### Computed band gap, volume per atom and density of selected crystals of space group C2/c that contain oxygen

Listed are 11 crystals of space group C2/c that contain oxygen with their band gap, volume per atom and density, as calculated by r2SCAN in the unnamed plane-wave code. Mean atomic masses were determined from the formulae and are not outputs of the calculations.

\begin{tabular}{lrrrr}
\hline
crystal & mean atomic mass (u) & band gap (eV) & volume per atom (Å³) & density (g/cm³) \\
\hline
NaMgAlO3 & 20.38 & 3.362 & 11.322 & 2.99 \\
MgH2SeO5 & 20.59 & 4.559 & 10.738 & 3.18 \\
K2CO3 & 23.03 & 4.612 & 15.498 & 2.47 \\
CaO2 & 24.03 & 3.707 & 12.306 & 3.24 \\
TiO2 & 26.62 & 4.042 & 16.125 & 2.74 \\
NaLiNb2O6 & 31.17 & 4.227 & 13.129 & 3.94 \\
Ga2GeO5 & 36.51 & 3.352 & 11.028 & 5.50 \\
Nb2O5 & 37.97 & 3.053 & 12.070 & 5.22 \\
FeTeO4F & 38.06 & 1.288 & 14.007 & 4.51 \\
Ge2SnO6 & 40.00 & 3.062 & 13.290 & 5.00 \\
BaCuAgO2 & 68.15 & 2.148 & 17.477 & 6.47 \\
\hline
\end{tabular}

At the ends of the range of the band gap stand K2CO3 (4.612 eV) and FeTeO4F (1.288 eV). On the whole, the band gap is smaller where the mean atomic mass is higher, although the tendency is not strict. The tendency does not hold for NaLiNb2O6 compared with NaMgAlO3. With mean atomic mass values of 31.17 u and 20.38 u, their band gaps are 4.227 eV and 3.362 eV, so the band gap of NaLiNb2O6 is larger. For Nb2O5 (37.97 u) and FeTeO4F (38.06 u), the mean atomic mass is nearly the same, whereas the band gap is 3.053 eV for the former and 1.288 eV for the latter.